We calculate the volume per atom and minimum direct gap of 11 crystals of space group P2_13 with LDA in GPAW, and the following table reports the results. Volumes from LDA typically fall short of measured ones by a small amount, which makes the densities slightly too high.

```
crystal,volume per atom (Å³),minimum direct gap (eV)
HfSO,14.6,3.385
ZrSO,14.8,3.001
TiSO,12.6,1.592
IrSbS,17.8,1.548
IrSbSe,19.3,1.394
CoAsS,13.6,1.145
IrSbTe,21.3,1.060
CoSbS,15.5,0.731
OsSi,13.1,0.564
SnSO,15.2,0.449
RuSi,12.7,0.313
```

Knowing the volume per atom of a crystal in this table tells little about its minimum direct gap.